**Volume per atom, density and minimum direct gap of crystals that contain lutetium**

For 10 crystals that contain lutetium the table gives volume per atom, density and minimum direct gap, each value calculated at the LAK level with VASP.

```
crystal	volume per atom (Å³)	density (g/cm³)	minimum direct gap (eV)
LuYF6 (P2/m)	14.1	5.551	7.893
LuYAl2O6 (R32)	10.2	6.763	6.039
LaLuAl2O6 (R32)	10.7	7.226	5.593
LuHO2 (Pa-3)	10.3	8.342	5.345
LuYH6O6 (P-6)	8.6	5.066	4.168
LuGaO3 (P6_3/mmc)	12.3	7.919	3.442
LuTaO4 (Cmmm)	13.1	8.880	3.249
Lu2O3 (P6/mmm)	17.1	7.716	2.656
LuNiSb (half-Heusler)	20.9	9.415	1.349
Lu2ScInN4 (I-4m2)	13.1	8.963	1.301
```

LuYF6 comes out with the largest minimum direct gap in the table, 7.893 eV, while Lu2ScInN4 has the smallest, 1.301 eV. On the whole, the higher the density, the smaller the minimum direct gap, as a rule rather than without fail.

The tendency does not hold for every pair. LuYAl2O6 has the higher density (6.763 g/cm³ against 5.066 g/cm³ for LuYH6O6), yet its minimum direct gap of 6.039 eV is larger than that of LuYH6O6, at 4.168 eV. The 3 crystals that contain yttrium have a mean minimum direct gap of 6.033 eV, while the others average 3.276 eV.